Listed below are the band gap and effective electron mass of 10 crystals that contain mercury. The values were calculated with VASP at the r2SCAN+rVV10 level. Prior to these calculations, all structures were relaxed with r2SCAN.

```
crystal	structure	band gap (eV)	electron mass (mₑ)
MgHg2Te3	I-4m2	0.452	0.05
ZnCdHgTe3	Cm	0.649	0.06
ZnCd2HgSe4	P3m1	0.495	0.06
ZnCd2HgTe4	P3m1	0.634	0.06
ZnCd2HgS4	P3m1	1.011	0.13
KHgS	C2/m	1.217	0.36
ZnHgSnTe3	Cm	0.820	0.37
K4ZnHgCl8	Pm	3.506	0.85
Rb4ZnHgCl8	Pm	3.486	0.86
Cs4ZnHgCl8	Pm	3.502	0.87
```

The largest effective electron mass is found for Cs4ZnHgCl8 (0.87 mₑ), the smallest for MgHg2Te3 (0.05 mₑ). A broad positive correlation between band gap and effective electron mass is observed, with a larger band gap mostly going together with a larger effective electron mass. An exception is provided by ZnCd2HgS4 and ZnHgSnTe3: ZnCd2HgS4 has the larger band gap (1.011 eV against 0.820 eV), yet its effective electron mass is smaller (0.13 mₑ against 0.37 mₑ). A mean effective electron mass of 0.86 mₑ is found for the 3 crystals that contain chlorine, and of 0.16 mₑ for the others.